Crystals that contain oxygen: band gap on the k-point mesh and maximum atomic spin moment

Below you'll find the band gap on the k-point mesh and maximum atomic spin moment of 12 crystals that contain oxygen. Everything was calculated in VASP 6.6.1 at the r2SCAN level. The geometries come from an earlier relaxation with PBE+U. Zero stands for any gap under 0.1 eV. Not all of these crystals are known to be makeable. Some exist only on paper, and calculations like these don't settle the question.

| crystal | structure | gap on the k-point mesh (eV) | max. spin moment of an atom (μB) |
|---|---|---|---|
| VTl5HgO6 | P-31c | 0.0 | 0.00 |
| VPb2O2F5 | P-1 | 2.6 | 0.00 |
| Ti4Ni2O9F2 | C2/m | 1.7 | 1.69 |
| CaCo2C2O7 | R32 | 1.3 | 2.51 |
| K4Fe2NiO6 | C2/m | 1.6 | 2.72 |
| CaMn4Cr3O12 | Im-3 | 0.0 | 3.55 |
| CaFeSiO4 | Pnma | 1.2 | 3.65 |
| BaNaFeO3 | Cmce | 2.6 | 3.85 |
| Sr3FeRu2O9 | Cmcm | 0.0 | 3.97 |
| SrAl2Fe2O7 | C2/c | 2.5 | 3.99 |
| Mn3FeSn2O8 | C2/m | 0.0 | 4.50 |
| Mn3OF5 | C2/m | 0.6 | 4.64 |

Of the crystals listed, 3 contain manganese. Their band gap on the k-point mesh averages 0.2 eV, against 1.5 eV for the remaining ones. There's no obvious trend connecting band gap on the k-point mesh with maximum atomic spin moment in these data.